**Volume per atom and minimum optical phonon frequency for crystals of three elements**

For each of 12 crystals of three elements, the file records the volume per atom and minimum optical phonon frequency as calculated with r2SCAN using the unnamed code.

| crystal | volume per atom (Å³) | min. optical phonon at Γ (cm⁻¹) |
|---|---|---|
| ZnCdTe2 (Pmc2_1) | 31.79 | 31.29 |
| Cs2PtC2 (P-3m1) | 29.25 | 26.81 |
| AlGa4Sb5 (R3m) | 28.96 | 34.72 |
| Y2Sc2Si3 (P-6m2) | 25.44 | 44.91 |
| GaIn2P3 (Imm2) | 23.80 | 70.38 |
| Si3Ge4Sn (R3m) | 23.05 | 49.77 |
| Al3As2P (P3m1) | 22.08 | 73.21 |
| AgSi2P3 (Imm2) | 19.38 | 54.77 |
| GaIn2N3 (I-4m2) | 14.08 | 104.63 |
| TiWC (P3m1) | 12.49 | 179.54 |
| NbInO4 (P2/c) | 12.09 | 119.07 |
| TiBiO3 (R-3c) | 12.05 | 57.14 |

Crystals with a larger volume per atom generally have a lower minimum optical phonon frequency, although the pattern is not without exceptions. The trend does not hold for GaIn2N3 and TiBiO3. Although GaIn2N3 has the larger volume per atom of the two (14.08 Å³ versus 12.05 Å³), its minimum optical phonon frequency of 104.63 cm⁻¹ is higher than that of TiBiO3 (57.14 cm⁻¹).

For NbInO4 and TiBiO3, the volume per atom is much the same, 12.09 Å³ as against 12.05 Å³. The minimum optical phonon frequency is not: 119.07 cm⁻¹ for NbInO4 and 57.14 cm⁻¹ for TiBiO3. Of the crystals listed, TiBiO3 has the smallest volume per atom (12.05 Å³) and ZnCdTe2 the largest (31.79 Å³).